**On the net spin moment per atom, formation energy and volume per atom of crystals of space group R-3m**

We calculated the net spin moment per atom, formation energy and volume per atom of 18 crystals of space group R-3m with PBE+U, using VASP 6.6.1, and the results are given below. The mean atomic mass followed directly from the chemical formula.

| crystal | net moment per atom (μB) | formation energy (eV/atom) | mean atomic mass (u) | volume per atom (Å³) |
|---|---|---|---|---|
| Na3MnNi3O8 | 0.400 | -1.47 | 28.5 | 11.02 |
| Li2V3SeO8 | 0.357 | -2.20 | 26.7 | 11.05 |
| Li2Cr3SbO8 | 0.000 | -2.32 | 30.0 | 11.13 |
| NbV3Cu2O8 | 0.000 | -2.18 | 35.8 | 11.58 |
| TaV3Cu2O8 | 0.429 | -2.25 | 42.1 | 11.60 |
| Li2Mn3BiO8 | 0.000 | -1.91 | 36.8 | 12.03 |
| Mn3Pd2O8 | 0.000 | -1.28 | 38.9 | 12.16 |
| Na4Fe3BiO8 | 0.313 | -1.71 | 37.3 | 12.18 |
| BaSr2Mn10O17 | 1.400 | -2.20 | 37.8 | 13.04 |
| K2NiS2O6 | 0.000 | -1.86 | 27.0 | 14.01 |
| Ba2Co2NiO6 | 0.000 | -1.90 | 49.7 | 14.86 |
| Cs2MnW3O12 | 0.167 | -2.23 | 59.1 | 15.33 |
| Cs2TiNi3F12 | 0.111 | -2.93 | 39.9 | 16.25 |
| Rb2FeSe2O6 | 0.000 | -1.66 | 43.7 | 16.96 |
| Cs2Mn3GeF12 | 0.278 | -2.99 | 40.6 | 17.85 |
| Cs2NaCoF6 | 0.000 | -2.77 | 46.2 | 17.87 |
| Eu2Zn11Ga6 | 0.000 | -0.18 | 75.9 | 17.98 |
| CsMn2O3 | 1.333 | -1.79 | 48.5 | 19.59 |

The values showed no evident connection between formation energy and net spin moment per atom. Averaged over the 3 crystals that contain fluorine, the formation energy was -2.90 eV/atom, compared with -1.81 eV/atom for the others. Of all entries, the formation energy was highest for Eu2Zn11Ga6 (-0.18 eV/atom) and lowest for Cs2Mn3GeF12 (-2.99 eV/atom). NbV3Cu2O8 (-2.18 eV/atom) and BaSr2Mn10O17 (-2.20 eV/atom) were close in formation energy but far apart in net spin moment per atom, at 0.000 μB and 1.400 μB.